Results for films with (110) faces that contain indium: density of states near the Fermi level, surface energy, mean nearest-neighbour distance and work function

For 7 films with (110) faces that contain indium I calculated the density of states near the Fermi level, surface energy, mean nearest-neighbour distance and work function with PBEsol, using Quantum ESPRESSO, and the following table sets out the results.

| crystal | crystal structure | film | DOS within 0.2 eV of the Fermi level (states/eV per atom) | surface energy (J/m²) | mean nearest-neighbour distance (Å) | work function (eV) |
|---|---|---|---|---|---|---|
| Cr2In(110) | I4/mmm | 8.5 Å | 0.75 | 1.6 | 2.3426 | 4.710 |
| InN(110) | rock salt | 9.8 Å | 0.14 | 1.7 | 2.2463 | 4.487 |
| GaInSe2(110) | P4/mmm | 11.3 Å | 0.40 | 0.3 | 2.7477 | 4.403 |
| InCd(110) | P4/nmm | 8.9 Å | 0.42 | 0.5 | 3.1246 | 4.082 |
| InPd(110) | CsCl type | 13.8 Å | 0.42 | 1.0 | 2.7620 | 4.620 |
| ScInCu2(110) | Heusler | 8.9 Å | 0.57 | 1.5 | 2.6969 | 4.032 |
| TiIn(110) | P4/mmm | 10.5 Å | 0.99 | 1.4 | 2.9006 | 4.168 |

If we sort the table by surface energy, GaInSe2(110) comes at one end with 0.3 J/m² and InN(110) at the other with 1.7 J/m². Where the mean nearest-neighbour distance is larger, the surface energy is mostly lower. I would point to TiIn(110) and GaInSe2(110) as a case that goes against this. Although TiIn(110) has the larger mean nearest-neighbour distance (2.9006 Å, compared with 2.7477 Å), its surface energy (1.4 J/m²) is higher than that of GaInSe2(110) (0.3 J/m²). A near match in mean nearest-neighbour distance, 2.7477 Å for GaInSe2(110) and 2.7620 Å for InPd(110), does not carry over to the surface energy, which is 0.3 J/m² and 1.0 J/m².